Below are 14 crystals of space group I4/mmm. For each, longitudinal speed of sound, Poisson's ratio, shear modulus and volume per atom were calculated with MACE-MPA-0, using MACE 0.3.16.

| crystal | longitudinal speed of sound (km/s) | Poisson's ratio | shear modulus (GPa) | volume per atom (Å³) |
|---|---|---|---|---|
| Ba2HfTe4 | 3.26 | 0.3062 | 18 | 38.59 |
| HfZn3 | 4.22 | 0.2927 | 49 | 16.47 |
| BaPd2P2 | 4.49 | 0.3440 | 34 | 19.31 |
| Ni3Pt5Si8Ge8 | 4.63 | 0.3960 | 30 | 16.58 |
| Nb2S5 | 5.25 | 0.3906 | 12 | 35.28 |
| Ba3Sn2O7 | 5.40 | 0.2672 | 61 | 16.03 |
| BaBe2P2 | 5.51 | 0.2694 | 37 | 18.54 |
| CrN | 5.56 | 0.3800 | 38 | 8.65 |
| LiNi8 | 5.76 | 0.3003 | 76 | 10.97 |
| Ta2NbCo12W | 5.91 | 0.2779 | 124 | 12.07 |
| GaNi7P2 | 6.05 | 0.3252 | 72 | 11.81 |
| W2MoN3 | 6.20 | 0.3958 | 89 | 10.43 |
| Nb2VCN2 | 7.64 | 0.3525 | 96 | 10.63 |
| Ti2Nb2C3N | 9.14 | 0.2400 | 185 | 10.64 |

Ba2HfTe4 has the largest volume per atom in the table, 38.59 Å³. The smallest volume per atom belongs to CrN, with 8.65 Å³. A higher longitudinal speed of sound mostly goes with a smaller volume per atom. Nb2S5 and HfZn3 break the trend. The longitudinal speed of sound is higher for Nb2S5 (5.25 km/s) than for HfZn3 (4.22 km/s). The volume per atom is larger for Nb2S5 (35.28 Å³) than for HfZn3 (16.47 Å³). GaNi7P2 and CrN form a further exception. GaNi7P2 has the higher longitudinal speed of sound (6.05 km/s, with 5.56 km/s for CrN). Its volume per atom is nevertheless larger (11.81 Å³, with 8.65 Å³ for CrN). The mean volume per atom is 10.09 Å³ for the 4 crystals that contain nitrogen. It is 19.57 Å³ for the rest.